What you see in the table are the density and mean nearest-neighbour distance of 10 crystals that contain hafnium, calculated with SevenNet-l3i5 using SevenNet 0.13.0. Keep in mind that the mean atomic mass comes from the formula, not from the calculations.

\begin{tabular}{lrrrr}
\hline
crystal & structure & density (g/cm³) & mean nearest-neighbour distance (Å) & mean atomic mass (u) \\
\hline
Sr3ZrHfO7 & I4mm & 5.86 & 2.2073 & 53.71 \\
ZrHf2TiO8 & P2 & 6.29 & 2.0215 & 52.01 \\
Zr4HfO10 & I4/m & 6.90 & 2.2135 & 46.89 \\
HfTiO4 & P2\_1 & 7.44 & 1.9982 & 48.39 \\
ZrHf2TiO8 & P-42m & 7.84 & 1.9982 & 52.01 \\
Ba3Hf2TaO9 & P4/mmm & 8.29 & 2.2488 & 72.93 \\
Hf2GePbO6 & P4/mmm & 8.67 & 2.2204 & 73.28 \\
Zr3HfN4 & C2/m & 8.69 & 2.2591 & 63.52 \\
HfSe & WC type & 10.92 & 2.7307 & 128.73 \\
ZrHf3C4 & Pm-3m & 11.01 & 2.3344 & 84.34 \\
\hline
\end{tabular}

Roughly speaking, the crystals that have the larger mean nearest-neighbour distance are also the ones with the higher mean atomic mass, though there are exceptions. Zr4HfO10 and ZrHf2TiO8 (P-42m) go against the trend. Zr4HfO10 has the larger mean nearest-neighbour distance of the two (2.2135 Å versus 1.9982 Å), but its mean atomic mass of 46.89 u is lower than the 52.01 u we get for ZrHf2TiO8 (P-42m).